Elastic constant C33 and mean nearest-neighbour distance of crystals that contain lithium: calculated values

For 7 crystals that contain lithium, the elastic constant C33 and mean nearest-neighbour distance were computed at the PBE+D3 level with SIESTA. The values are given in the table.

| crystal | C33 (GPa) | mean nearest-neighbour distance (Å) |
|---|---|---|
| LiGaTe2 (I-42d) | 48 | 2.6778 |
| Li4AsH (I4_1/a) | 78 | 1.9356 |
| LiInTe2 (I-42d) | 46 | 2.7489 |
| Li2Ag2TeSe (P4mm) | 48 | 2.7443 |
| Li4PH (I4_1/a) | 82 | 1.9319 |
| LiAuO (I4/mmm) | 117 | 1.9787 |
| LiBiO3 (R-3c) | 135 | 1.9586 |

In general, a larger mean nearest-neighbour distance went together with a lower elastic constant C33, although not in every case. The comparison of LiAuO with Li4AsH ran counter to this: a mean nearest-neighbour distance of 1.9787 Å against 1.9356 Å came with an elastic constant C33 of 117 GPa against 78 GPa, so the elastic constant C33 of LiAuO was higher. A close match in mean nearest-neighbour distance between Li4PH (1.9319 Å) and LiBiO3 (1.9586 Å) was not reflected in the elastic constant C33, which was 82 GPa and 135 GPa, respectively. Grouping the crystals showed a mean elastic constant C33 of 47 GPa for the 3 that contain tellurium, against 103 GPa for all others.